**Crystals that contain nickel: degree of spin polarisation near the Fermi level, Fermi velocity and density of states near the Fermi level**

We calculated degree of spin polarisation near the Fermi level, Fermi velocity and density of states near the Fermi level for 11 crystals that contain nickel with revTPSS, running VASP. The values follow. Structures come from an earlier relaxation with PBEsol. The mean atomic mass is not a calculated result but follows from the formula.

| crystal | structure | mean atomic mass (u) | degree of spin polarisation (%) | mean Fermi velocity (×10⁵ m/s) | DOS within 0.2 eV of the Fermi level (states/eV per atom) |
|---|---|---|---|---|---|
| Fe3Ni | C2/m | 57 | 43.50 | 2.79 | 0.9 |
| Ni2PBr | P3m1 | 57 | 45.39 | 2.64 | 0.9 |
| Co2NiRu | Cmmm | 69 | 27.45 | 2.92 | 1.3 |
| Ni3Pd | Pmmm | 71 | 78.16 | 2.42 | 1.5 |
| Ni3Pd | Cmmm | 71 | 77.69 | 2.59 | 1.4 |
| MnNiRhGe | F-43m | 72 | 34.67 | 3.66 | 0.8 |
| MnNiPdGe | F-43m | 73 | 15.82 | 5.19 | 0.5 |
| FeNiPd2 | P2/m | 82 | 68.25 | 3.20 | 0.9 |
| Ni3Pt | Cmmm | 93 | 66.87 | 2.65 | 1.3 |
| Co2NiPt | P3m1 | 93 | 59.90 | 3.77 | 0.8 |
| MnInNiIr | F-43m | 105 | 21.00 | 4.13 | 0.6 |

Of all entries, Ni3Pd (Pmmm) has the highest degree of spin polarisation near the Fermi level (78.16 %) and MnNiPdGe the lowest (15.82 %). Where the degree of spin polarisation near the Fermi level is higher, the density of states near the Fermi level is mostly higher too. An exception is Co2NiPt. Its degree of spin polarisation near the Fermi level, 59.90 %, is higher than that of Co2NiRu, 27.45 %, but its density of states near the Fermi level, 0.8 states/eV per atom, is lower than the 1.3 states/eV per atom of Co2NiRu. Split by whether they contain manganese, the crystals give mean degrees of spin polarisation near the Fermi level of 23.83 % for the 3 that do and 58.40 % for the others.